Calculated defect formation energy and maximum gap near the Fermi level of point defects in crystals that contain indium

The table lists the defect formation energy and maximum gap near the Fermi level of 13 point defects in crystals that contain indium, calculated with PBEsol in ABINIT.

```json
[
  {"crystal": "MgAlInO4", "crystal structure": "R3m", "defect": "Mg-on-Al antisite, cell of 28 atoms", "defect formation energy (eV)": 3.10, "max. gap near the Fermi level (eV)": 2.7},
  {"crystal": "Ga3InO6", "crystal structure": "R3", "defect": "In-on-Ga antisite (site 2 of 3), cell of 40 atoms", "defect formation energy (eV)": 0.97, "max. gap near the Fermi level (eV)": 2.1},
  {"crystal": "AlIn2N3", "crystal structure": "Imm2", "defect": "N vacancy (next to 1 Al), cell of 29 atoms", "defect formation energy (eV)": 2.27, "max. gap near the Fermi level (eV)": 1.6},
  {"crystal": "AlInP2", "crystal structure": "P-4m2", "defect": "In vacancy, −1% biaxial strain in the (001) plane, cell of 31 atoms", "defect formation energy (eV)": 3.97, "max. gap near the Fermi level (eV)": 1.1},
  {"crystal": "InN", "crystal structure": "zinc blende", "defect": "N vacancy, cell of 31 atoms", "defect formation energy (eV)": 1.40, "max. gap near the Fermi level (eV)": 0.9},
  {"crystal": "Sc2InN3", "crystal structure": "C2/m", "defect": "Sc-on-In antisite, cell of 24 atoms", "defect formation energy (eV)": -4.67, "max. gap near the Fermi level (eV)": 0.8},
  {"crystal": "Al2GaIn2N5", "crystal structure": "R3m", "defect": "In-on-Al antisite (site 1 of 2), cell of 30 atoms", "defect formation energy (eV)": 2.66, "max. gap near the Fermi level (eV)": 0.6},
  {"crystal": "Al3In2P5", "crystal structure": "R3m", "defect": "P vacancy (site 4 of 5), cell of 29 atoms", "defect formation energy (eV)": 2.23, "max. gap near the Fermi level (eV)": 0.6},
  {"crystal": "Y2Sc3InN6", "crystal structure": "Cm", "defect": "Y-on-Sc antisite (site 3 of 3), cell of 24 atoms", "defect formation energy (eV)": 0.38, "max. gap near the Fermi level (eV)": 0.6},
  {"crystal": "Ga3InAs2P2", "crystal structure": "Pm", "defect": "In-on-Ga antisite (site 2 of 6), cell of 32 atoms", "defect formation energy (eV)": 0.39, "max. gap near the Fermi level (eV)": 0.4},
  {"crystal": "GaInP2", "crystal structure": "P-4m2", "defect": "P-on-In antisite, cell of 32 atoms", "defect formation energy (eV)": 2.17, "max. gap near the Fermi level (eV)": 0.3},
  {"crystal": "Sc3InN4", "crystal structure": "R-3m", "defect": "N vacancy (next to 6 Sc), cell of 31 atoms", "defect formation energy (eV)": 3.98, "max. gap near the Fermi level (eV)": 0.3},
  {"crystal": "ScGaInN3", "crystal structure": "P3m1", "defect": "N interstitial, cell of 25 atoms", "defect formation energy (eV)": 2.99, "max. gap near the Fermi level (eV)": 0.3}
]
```

The N vacancy in Sc3InN4 has the highest defect formation energy in the table (3.98 eV), and the Sc-on-In antisite in Sc2InN3 has the lowest defect formation energy (−4.67 eV). The data give no consistent trend linking maximum gap near the Fermi level to defect formation energy. Despite similar defect formation energy (2.27 eV for the N vacancy in AlIn2N3, 2.23 eV for the P vacancy in Al3In2P5), the maximum gap near the Fermi level differs markedly: 1.6 eV against 0.6 eV. Defects are treated in the neutral charge state. Formation energies are given relative to the pure elements as reservoirs.